**Crystals that contain zirconium: calculated band gaps**

The following table gives band gaps for 14 crystals that contain zirconium. The values were obtained with PBE, as implemented in GPAW 26.7.0. All calculations start from structures relaxed with PBE+D3(BJ). Mean atomic masses are obtained from the chemical formula, not from the calculations.

```
crystal     structure  band gap (eV)  mean atomic mass (u)
ZrTiN2Cl2        Pmm2           0.94                  39.7
ZrHfCl8            P2           3.48                  55.3
ZrHfSnS6         P3m1           0.73                  64.5
ZrSn3Se4S4       P3m1           0.46                  74.3
ZrSn3Se5S3         Pm           0.00                  78.2
ZrHfSe2S2        P3m1           0.45                  82.0
ZrTiSn2Se8       P2/m           0.00                  84.0
ZrSn3Se8        P-3m1           0.26                  89.9
ZrHfSnSe6        P3m1           0.17                  95.8
ZrHf2Se5S        P3m1           0.23                  97.2
ZrHf2Se6        P-3m1           0.17                 102.4
ZrPt3Se8         C2/m           0.00                 109.0
ZrTe2            Cmce           0.00                 115.5
ZrHfNbTe6          Cm           0.00                 125.4
```

As a tendency, the mean atomic mass is lower for the crystals with a larger band gap. ZrHf2Se5S does not follow this tendency: its band gap is larger than that of ZrSn3Se5S3 (0.23 eV compared with 0.00 eV), yet its mean atomic mass is higher (97.2 u compared with 78.2 u). ZrHf2Se6 is also an exception: its band gap is larger than that of ZrTiSn2Se8 (0.17 eV against 0.00 eV), yet its mean atomic mass is higher (102.4 u against 84.0 u). The mean band gap is 0.19 eV for the 9 crystals that contain selenium and 1.03 eV for all others.

The band gaps obtained with PBE are typically smaller than those measured.